# Band gaps for a set of crystals that contain scandium

Table 1 lists the band gaps of 11 crystals that contain scandium, calculated at the PBE level with Quantum ESPRESSO. Prior to these calculations, all structures were relaxed with PBEsol. Only the mean atomic mass is derived from the formula, not from the calculations.

```json
[
  {"crystal": "ScAlCu2O4 (C2/m)", "band gap (eV)": 2.0, "mean atomic mass (u)": 33},
  {"crystal": "Y2Sc2InN5 (Cm)", "band gap (eV)": 1.1, "mean atomic mass (u)": 45},
  {"crystal": "LaScIr4 (F-43m)", "band gap (eV)": 0.0, "mean atomic mass (u)": 159},
  {"crystal": "LaLuSc2O6 (R3)", "band gap (eV)": 4.2, "mean atomic mass (u)": 50},
  {"crystal": "ScRu (CsCl type)", "band gap (eV)": 0.0, "mean atomic mass (u)": 73},
  {"crystal": "Sr2ScNbO6 (P4/mmm)", "band gap (eV)": 0.9, "mean atomic mass (u)": 41},
  {"crystal": "Ba2ScCu3O7 (Pmmm)", "band gap (eV)": 0.0, "mean atomic mass (u)": 48},
  {"crystal": "YScF6 (Fm-3m)", "band gap (eV)": 6.9, "mean atomic mass (u)": 31},
  {"crystal": "ScIn3N4 (R3m)", "band gap (eV)": 0.5, "mean atomic mass (u)": 56},
  {"crystal": "Sc3CdAg2Sn3 (Amm2)", "band gap (eV)": 0.0, "mean atomic mass (u)": 91},
  {"crystal": "ScAl2BiO6 (P-3m1)", "band gap (eV)": 2.0, "mean atomic mass (u)": 40}
]
```

A higher mean atomic mass mostly goes together with a smaller band gap. Exceptions do occur. LaLuSc2O6 has a higher mean atomic mass than Sr2ScNbO6 (50 u against 41 u), yet its band gap is larger (4.2 eV against 0.9 eV).

Compared with measured band gaps, those obtained with PBE are usually smaller.